**Calculated band gap and formation energy of crystals that contain lead**

The following values of the band gap and formation energy refer to 9 crystals that contain lead and were obtained from PBEsol calculations performed with GPAW 26.7.0. The mean atomic mass in the table is not a result of the calculations but follows directly from the chemical formula.

```
crystal              band gap (eV)  formation energy (eV/atom)  mean atomic mass (u)
Sc2ZrPbO6 (R32)                2.3                     -2.8836                 48.43
ZrPbO4 (I4_1/amd)              1.0                     -2.0036                 60.40
Rb2CdPbBr6 (P4/mmm)            0.5                     -1.3284                 97.00
Pb6Te3Se2S (C2/m)              0.4                     -0.4405                151.33
SnPb4Te4S (C2/m)               0.2                     -0.3718                149.00
Zn2Pb2Te2SeS (P3m1)            0.5                     -0.3377                113.92
HgPb3Te3Se (Amm2)              0.0                     -0.3001                160.50
Ni3Pb2Se2 (R-3m)               0.0                     -0.2653                106.92
Nb6GePb (P-6m2)                0.0                     -0.0039                104.66
```

A tendency can be seen for the band gap to be smaller in those crystals whose formation energy is higher. The tendency does not hold for Zn2Pb2Te2SeS and Pb6Te3Se2S. With a formation energy of -0.3377 eV/atom, Zn2Pb2Te2SeS exceeds Pb6Te3Se2S (-0.4405 eV/atom) in this respect, but its band gap of 0.5 eV is larger than that of Pb6Te3Se2S, which is 0.4 eV.

Such calculations leave open whether all of these crystals are accessible in practice. Some of them exist only as theoretical structures.